### Calculated work function and density of states near the Fermi level for films that contain silicon

The following 8 films that contain silicon were calculated with WC. The program was GPAW 26.7.0. The table shows their work function and density of states near the Fermi level. A prior relaxation with PBE provided the crystal structures.

```
crystal        crystal structure    film  work function (eV)  DOS within 0.2 eV of the Fermi level (states/eV per atom)
ZrSi(010)                   Cmcm  14.9 Å               3.282                                                        0.7
TiSi2(001)                  Fddd   6.4 Å               3.839                                                        0.9
TiNbSiGe(010)                 Cm   9.1 Å               4.251                                                        0.5
HfSiTe(100)               P4/nmm   3.7 Å               4.466                                                        0.8
HfSi(10-10)            NiAs type   9.7 Å               4.518                                                        0.3
CoNiSiGe(100)               P2_1   9.1 Å               4.619                                                        0.5
NiIrSiGe(100)             Pmn2_1   5.3 Å               4.785                                                        0.5
WSi2(101)                 I4/mmm  12.0 Å               5.078                                                        0.4
```

Among these crystals, the work function of WSi2(101) is largest, namely 5.078 eV. That of ZrSi(010) is smallest, namely 3.282 eV. An inverse trend is visible. Crystals with a higher density of states near the Fermi level mostly show a smaller work function. Compare NiIrSiGe(100) and HfSi(10-10). The density of states near the Fermi level of NiIrSiGe(100) is higher, at 0.5 states/eV per atom against 0.3 states/eV per atom. Yet its work function is larger: 4.785 eV against 4.518 eV.